For 9 crystals that contain oxygen I calculated the mean nearest-neighbour distance, band gap, density and maximum atomic spin moment with PBEsol, using VASP, and collected the results in the table below.

| crystal | structure | mean nearest-neighbour distance (Å) | band gap (eV) | density (g/cm³) | max. spin moment of an atom (μB) |
|---|---|---|---|---|---|
| V2MnGaO6 | R3 | 1.9342 | 0.00 | 5.39 | 4.11 |
| Mn2CrO4 | C2/c | 1.9328 | 0.28 | 5.11 | 4.10 |
| Mn2CoO3 | P-3m1 | 2.1178 | 0.00 | 6.21 | 4.09 |
| Nd2V2O7 | Fd-3m | 2.0033 | 0.00 | 6.47 | 2.86 |
| Al2Co3GeO8 | Imm2 | 1.8664 | 0.00 | 5.35 | 2.40 |
| CdCo4O5 | Cm | 1.9234 | 0.00 | 6.20 | 2.23 |
| KMgNiIO6 | P312 | 2.0375 | 1.22 | 3.81 | 1.51 |
| V2RuBiO6 | R3 | 1.9836 | 0.00 | 7.72 | 1.20 |
| Zr2HfVO8 | I-42m | 1.9590 | 0.00 | 6.92 | 0.92 |

Of all the entries, KMgNiIO6 has the lowest density (3.81 g/cm³), while V2RuBiO6 has the highest (7.72 g/cm³). Looking down the columns, crystals with a larger band gap usually show a lower density. Splitting the table helps here: 4 crystals contain vanadium, with a mean density of 6.62 g/cm³, while the others average 5.34 g/cm³.